Summary of band gap and effective electron mass in crystals of space group Amm2 that contain oxygen

This table covers 7 crystals of space group Amm2 that contain oxygen. Their band gap and effective electron mass were calculated in CP2K at the LDA level. Prior to these calculations, each structure was relaxed using r2SCAN.

```
crystal      band gap (eV)  electron mass (mₑ)
MgCdS2O8               3.5                 0.5
ZrSnPb2O6              2.1                 0.5
PbTiO3                 1.9                 0.8
TiSnO3                 1.3                 1.1
K4Na4I3ClO2            1.2                 0.3
K4Na4ICl3O2            1.0                 0.4
Mn2SeSO8               0.9                 1.3
```

The largest band gap in the table belongs to MgCdS2O8 (3.5 eV), the smallest to Mn2SeSO8 (0.9 eV). Here the effective electron mass does not follow the band gap in any obvious way.